### Ionisation energy, electron affinity, minimum direct gap and surface energy relative to the bulk and H2 of films with (110) faces

Below are the ionisation energy, electron affinity, minimum direct gap and surface energy relative to the bulk and H2 of 11 films with (110) faces. The values are results of PBEsol calculations carried out with GPAW.

| crystal | crystal structure | film | ionisation energy (eV) | electron affinity (eV) | minimum direct gap (eV) | surface energy against bulk and H2 (J/m²) |
|---|---|---|---|---|---|---|
| Ge3Sn(110) | C2/m | 4.0 Å, H-capped | 5.40 | 3.206 | 2.2 | 0.42 |
| SnC(110) | zinc blende | 10.7 Å, H-capped | 4.47 | 2.801 | 1.7 | −0.22 |
| C(110) | diamond | 16.4 Å, H-capped | 2.96 | 0.959 | 2.0 | −0.79 |
| SiGe3(110) | C2/m | 3.8 Å, H-capped | 5.45 | 2.825 | 2.7 | 0.34 |
| Ge(110) | diamond | 10.1 Å, H-capped | 4.34 | 3.675 | 1.0 | 0.38 |
| Sn(110) | diamond | 9.2 Å, H-capped | 4.51 | 3.929 | 0.6 | 0.47 |
| GeSn(110) | zinc blende | 4.3 Å, H-capped | 4.88 | 3.386 | 1.8 | 0.41 |
| SiC(110) | zinc blende | 4.6 Å, H-capped | 5.23 | 2.685 | 2.7 | −0.05 |
| SiGeSn(110) | C2/m | 7.9 Å, H-capped | 4.94 | 3.340 | 2.0 | 0.43 |
| SiGe(110) | zinc blende | 3.9 Å, H-capped | 4.97 | 2.888 | 2.1 | 0.24 |
| Si(110) | C2/m | 13.9 Å, H-capped | 4.66 | 3.681 | 1.3 | 0.14 |

The electron affinity and the surface energy relative to the bulk and H2 tend to increase together: crystals with a larger electron affinity mostly have a higher surface energy relative to the bulk and H2. One exception is Si(110). Its electron affinity is larger than that of Ge3Sn(110) (3.681 eV against 3.206 eV), but its surface energy relative to the bulk and H2, 0.14 J/m², is lower than that of Ge3Sn(110), 0.42 J/m². SnC(110) and SiGe3(110) have nearly the same electron affinity (2.801 eV and 2.825 eV) but clearly different surface energies relative to the bulk and H2 (−0.22 J/m² and 0.34 J/m²). The surface energy relative to the bulk and H2 is highest for Sn(110) (0.47 J/m²) and lowest for C(110) (−0.79 J/m²).